Here are 7 crystals that contain praseodymium with their net spin moments per atom. None of these numbers were measured. They come from HSE06 calculations run in VASP 6.6.1. A separate method, PBEsol, was used earlier to relax the crystal structures. No calculation went into the mean atomic mass. The formula determines it.

```
crystal,structure,net moment per atom (μB),mean atomic mass (u)
PrN,rock salt,0.99,77.5
PrO,rock salt,1.30,78.5
Pr2O3,P6/mmm,0.80,66.0
LaPrCl6,P-6,0.25,61.6
PrSc3B4O12,R32,0.10,25.6
Pr2SO2,P-3m1,0.80,69.2
Pr2O3,P-3m1,0.80,66.0
```

As a rule, the mean atomic mass goes up with the net spin moment per atom. It is a tendency, not a law.